Young's modulus, elastic constant C12 and volume per atom for a set of crystals of space group I4/mmm

For 14 crystals of space group I4/mmm, the Young's modulus, elastic constant C12 and volume per atom were calculated with r2SCAN in the unnamed plane-wave code, and the results are collected in the table.

```
crystal   Young's modulus (GPa)  C12 (GPa)  volume per atom (Å³)
Ta3NbC4                     564      121.3                11.143
HfTa2C3                     541      203.9                11.503
Zr2HfN3                     396      217.1                11.913
Sc3In2N5                    326       76.7                11.912
Lu3InN4                     321       95.0                13.206
Zr3RuN4                     298      136.6                11.587
NbAl5Ir2                    271      109.6                14.893
CuRuW2                      258      299.2                14.228
ThAl8Ni4                    224       64.5                14.594
Al2Co                       183      168.2                12.530
V7Co                        169      192.5                12.694
NiCu2Pt                     158      192.7                12.243
BaO2                        102       69.5                16.594
TaNb6                        88      138.3                18.029
```

The Young's modulus and the volume per atom broadly move in opposite directions: where the Young's modulus is higher, the volume per atom is mostly smaller. NbAl5Ir2 and NiCu2Pt go against this tendency. The Young's modulus of NbAl5Ir2 is higher (271 GPa against 158 GPa), while its volume per atom is larger: 14.893 Å³ against 12.243 Å³. The largest volume per atom in the table belongs to TaNb6 (18.029 Å³), the smallest to Ta3NbC4 (11.143 Å³).